## Elastic constant C11, minimum optical phonon frequency and density of crystals of four elements: calculated values

Listed below are the elastic constant C11, minimum optical phonon frequency and density of 9 crystals of four elements. All values were calculated at the PET-OMat-S level, with UPET used throughout.

```
crystal            C11 (GPa)  min. optical phonon at Γ (cm⁻¹)  density (g/cm³)
GaB3P2N2 (P3m1)       316.38                              136            3.857
KNbCuN2 (P-4m2)       110.50                               65            4.237
Ti2SiCN2 (P3m1)        87.42                               87            4.894
MgGa2AgGe2 (P3m1)      55.16                               57            5.842
VInAsN (R3m)           72.70                               17            5.857
CdHg6Te4Se3 (R3m)      58.31                               14            7.154
MnFe7CoNi5 (P4mm)     291.05                               48            8.493
Ba2Pd4Bi3P (P4mm)      92.70                               34            8.580
CoAgAu4Sn6 (P3m1)      86.44                               28           10.209
```

A higher minimum optical phonon frequency is, in most cases, accompanied by a lower density. A departure from this tendency is seen for MnFe7CoNi5 and VInAsN. Although the minimum optical phonon frequency of MnFe7CoNi5 (48 cm⁻¹) is higher than that of VInAsN (17 cm⁻¹), its density is higher, at 8.493 g/cm³ against 5.857 g/cm³. For Ba2Pd4Bi3P relative to CdHg6Te4Se3, too, the tendency is not observed. With 34 cm⁻¹ against 14 cm⁻¹, the minimum optical phonon frequency of Ba2Pd4Bi3P is higher, whereas its density of 8.580 g/cm³ is higher than the value of 7.154 g/cm³ found for CdHg6Te4Se3. Averaged over the 4 crystals that contain nitrogen, the density is 4.711 g/cm³. For the remaining crystals, the average is 8.056 g/cm³. The extremes of the density are given by CoAgAu4Sn6 with 10.209 g/cm³ at the upper end and by GaB3P2N2 with 3.857 g/cm³ at the lower end. It should be kept in mind that the synthesis of all these crystals is not demonstrated by such calculations, and some are known only on paper.